This table contains band gaps of 19 crystals of 5 elements. The values come from r2SCAN calculations run in GPAW. Structures used here come from an earlier relaxation with LDA. The mean atomic mass is not a calculated result. It follows from the chemical formula.

```
crystal        structure  band gap (eV)  mean atomic mass (u)
CsZnBP2O8            P-1           6.04                 30.70
LaY2ScSi4O14          C2           5.37                 31.73
TaAlSiGeO8         I-4m2           4.40                 36.39
ScAlGaInO6            R3           4.06                 35.25
NaLiTaNbO6            R3           3.72                 39.98
BaNaZrTaO6         F-43m           3.28                 52.85
BaSrHfTiO6          Pmm2           3.07                 54.73
BaNaZrNbO6         F-43m           2.89                 44.04
NaLiTaVO6             R3           2.53                 35.78
ScAlGa2In2N6          P1           2.43                 43.76
BaNaZrBiO6         F-43m           2.22                 55.65
LuScTiGeO6            R3           2.08                 43.64
YScGaInN4           P2/m           1.96                 46.80
K2SnBiAsS6            P3           1.73                 61.20
Y3AlGaIn3N8           Cm           1.62                 51.25
Li4Fe4TeSe3S4       P3m1           0.00                 46.49
Li4Fe4Te3SeS4       P3m1           0.00                 52.57
TaWMoAs2P             Cm           0.00                106.93
TaWMoAsP2             Cm           0.00                 99.60
```

Band gap and mean atomic mass tend to move in opposite directions here. Crystals with a larger band gap mostly show a lower mean atomic mass. The tendency does not hold for BaNaZrTaO6 compared with LuScTiGeO6. With band gap values of 3.28 eV and 2.08 eV, their mean atomic masses are 52.85 u and 43.64 u, so the mean atomic mass of BaNaZrTaO6 is higher. Likewise, BaNaZrBiO6 has a larger band gap than Li4Fe4TeSe3S4 (2.22 eV against 0.00 eV) and yet a mean atomic mass that is higher (55.65 u against 46.49 u). The 11 crystals that contain oxygen have a mean band gap of 3.61 eV. For the others the mean is 0.97 eV.